Listed here are the Fermi velocity and density of states near the Fermi level of 8 crystals of two elements. Each value was computed with PBE in Quantum ESPRESSO 7.5. Before these calculations, all crystal structures had been relaxed with PBE+D3(BJ).

| crystal | structure | mean Fermi velocity (×10⁵ m/s) | DOS within 0.2 eV of the Fermi level (states/eV per atom) |
|---|---|---|---|
| AuSe | C2/m | 5.2 | 0.186 |
| InS | NiAs type | 7.3 | 0.320 |
| GeC | rock salt | 6.8 | 0.415 |
| AuSe | rock salt | 10.8 | 0.469 |
| VSe2 | CdI2 type | 3.5 | 0.540 |
| NbSe2 | CdI2 type | 5.1 | 0.549 |
| VS2 | CdI2 type | 3.4 | 0.682 |
| AuSe | wurtzite | 4.9 | 0.717 |

Most pairs of crystals follow one pattern. The one with the higher density of states near the Fermi level has the lower Fermi velocity. An exception is AuSe (rock salt). It has a higher density of states near the Fermi level than AuSe (C2/m) (0.469 states/eV per atom and 0.186 states/eV per atom), yet a higher Fermi velocity (10.8 ×10⁵ m/s and 5.2 ×10⁵ m/s). Of these crystals, AuSe (wurtzite) has the highest density of states near the Fermi level, at 0.717 states/eV per atom. AuSe (C2/m) has the lowest density of states near the Fermi level, at 0.186 states/eV per atom.